## Computed electron affinity and minimum direct gap for a set of films that contain carbon

All entries in the table below, the electron affinity and minimum direct gap of 11 films that contain carbon, are results of calculations with PBE0@PBE performed in GPAW 26.7.0. The crystal structures had been relaxed beforehand with r2SCAN.

| crystal | crystal structure | film | electron affinity (eV) | minimum direct gap (eV) |
|---|---|---|---|---|
| Ba2Li2CS(11-20) | P-6m2 | 8.3 Å | 1.929 | 1.0 |
| HfSiC2(11-20) | R3m | 8.2 Å | 2.409 | 2.3 |
| SnC(110) | zinc blende | 5.3 Å, H-capped | 1.756 | 4.0 |
| Li2CN2(100) | I4/mmm | 7.3 Å | 0.846 | 5.2 |
| ZrSiC2(10-10) | P6_3mc | 8.5 Å | 2.388 | 1.4 |
| BaMgC2O6(11-20) | R-3m | 7.5 Å | 1.713 | 6.5 |
| SiC(110) | zinc blende | 4.6 Å, H-capped | 1.829 | 4.5 |
| CaCd2C3N6(010) | C2/m | 5.3 Å | 2.117 | 4.4 |
| Rb2CO3(10-11) | P6_3/mcm | 6.1 Å | 0.449 | 4.5 |
| CaC2(010) | C2/c | 6.1 Å | 2.118 | 4.1 |
| CsCSN(100) | Pnma | 11.9 Å | 0.777 | 5.9 |

The electron affinity is largest for HfSiC2(11-20) (2.409 eV) and smallest for Rb2CO3(10-11) (0.449 eV). As a rule, crystals with a larger electron affinity tend to have a smaller minimum direct gap, though the tendency is not strict. The tendency breaks down for BaMgC2O6(11-20) and Rb2CO3(10-11): BaMgC2O6(11-20) has the larger electron affinity of the two (1.713 eV against 0.449 eV), yet its minimum direct gap (6.5 eV) is larger than that of Rb2CO3(10-11) (4.5 eV). The pair of HfSiC2(11-20) and Ba2Li2CS(11-20) also runs against the trend. The electron affinity of HfSiC2(11-20) is larger, at 2.409 eV compared with 1.929 eV for Ba2Li2CS(11-20), but its minimum direct gap of 2.3 eV is larger than the 1.0 eV found for Ba2Li2CS(11-20).